Table of work function and mean nearest-neighbour distance for films with (110) faces

Calculated work function and mean nearest-neighbour distance (method PBE, code unnamed) are tabulated for 13 films with (110) faces.

| crystal | crystal structure | film | work function (eV) | mean nearest-neighbour distance (Å) |
|---|---|---|---|---|
| ZrTi3VN5(110) | I4mm | 6.5 Å | 2.9 | 2.05 |
| HfTiSi2(110) | P2_1/m | 9.0 Å | 3.4 | 2.51 |
| LaAs(110) | rock salt | 15.3 Å | 3.4 | 3.03 |
| TiTaC2(110) | P4/mmm | 13.3 Å | 3.8 | 2.16 |
| HfPdBi(110) | I4mm | 7.2 Å | 3.9 | 2.81 |
| TiCo(110) | CsCl type | 4.2 Å | 4.0 | 2.38 |
| Fe4Ni(110) | I4/m | 9.0 Å | 4.0 | 2.44 |
| ZrTiC2(110) | P4/mmm | 15.9 Å | 4.1 | 2.22 |
| IrSn4(110) | Ccce | 5.6 Å | 4.3 | 2.67 |
| TiNbRu2(110) | P4/mmm | 6.5 Å | 4.5 | 2.65 |
| Mn2AlGa(110) | Pmmm | 13.0 Å | 4.6 | 2.62 |
| ZnCdO2(110) | P4/mmm | 4.6 Å | 4.8 | 2.16 |
| CoPt(110) | P4/mmm | 9.5 Å | 5.0 | 2.61 |

The work function does not follow the mean nearest-neighbour distance in any clear way. LaAs(110) has the largest mean nearest-neighbour distance in the table (3.03 Å), and ZrTi3VN5(110) has the smallest mean nearest-neighbour distance (2.05 Å).